# Table of effective electron mass and band gap for crystals that contain strontium

The table lists effective electron mass and band gap for 14 crystals that contain strontium, all calculated with PBE in GPAW. Relaxation of the structures was done separately, with r2SCAN, ahead of these runs.

| crystal | structure | electron mass (mₑ) | band gap (eV) |
|---|---|---|---|
| Ba3SrSn2O8 | Amm2 | 0.377 | 2.81 |
| Sr2CaMgC4O12 | Pm | 1.997 | 4.50 |
| SrMgC2O6 | Pmc2_1 | 1.856 | 4.27 |
| Sr2HfTiO6 | Pmm2 | 1.314 | 2.32 |
| Sr2Br2O | Cmmm | 0.351 | 3.28 |
| SrTiO3 | cubic perovskite | 0.565 | 1.90 |
| BaSrTi2O6 | I4mm | 0.600 | 1.86 |
| Sr2I2O | Cmmm | 0.648 | 2.52 |
| Sr3HfPb2O9 | Cmmm | 0.213 | 0.77 |
| SrZrAl2O6 | P4/mmm | 0.620 | 1.76 |
| BaSrHfGeO6 | F-43m | 0.449 | 4.28 |
| Sr2OF2 | Cmmm | 0.547 | 2.91 |
| SrCaTi2O6 | Amm2 | 0.656 | 2.14 |
| BaSrTi2O6 | P4/mmm | 0.576 | 1.84 |

No clear relation between effective electron mass and band gap shows up in this table. At the top of the range sits Sr2CaMgC4O12, with an effective electron mass of 1.997 mₑ. Sr3HfPb2O9 is at the bottom with 0.213 mₑ.